A table of crystals that contain oxygen with net spin moments per atom

Here are 14 crystals that contain oxygen. We calculated their net spin moments per atom with LDA, using CP2K. The geometries here were relaxed with PBEsol first. These calculations used them as they were. The mean atomic mass is just the formula, worked out. No calculation needed.

\begin{tabular}{lrr}
\hline
crystal & mean atomic mass (u) & net moment per atom (μB) \\
\hline
MnCoBi2O6 (P4mm) & 62.78 & 0.43 \\
Mn3Cd3O8 (C2/m) & 45.00 & 0.76 \\
MnSnO3 (R-3) & 44.33 & 0.00 \\
CrSb2O6 (P-31m) & 43.50 & 0.42 \\
MnAs2O4 (P4\_2/mbc) & 38.40 & 0.71 \\
InFe3O6 (R3) & 37.83 & 0.50 \\
CuCrO2 (C2/m) & 36.88 & 0.00 \\
ScMn2InO6 (P-3m1) & 36.56 & 0.76 \\
ZnCoSiO4 (Imma) & 30.91 & 0.00 \\
ZrTiV2O8 (C222) & 30.75 & 0.16 \\
MnO2 (rutile) & 28.98 & 0.00 \\
Ca2Ti2MnO8 (C2/m) & 27.60 & 0.23 \\
NaCrO2 (C2/m) & 26.75 & 0.00 \\
MnSO4 (Cmcm) & 25.17 & 0.83 \\
\hline
\end{tabular}

CuCrO2 and ScMn2InO6 have nearly equal mean atomic masses, 36.88 u and 36.56 u. Their net spin moments per atom differ clearly, 0.00 μB and 0.76 μB. Sort by the mean atomic mass and look at the net spin moment per atom. It jumps around. No clear relation.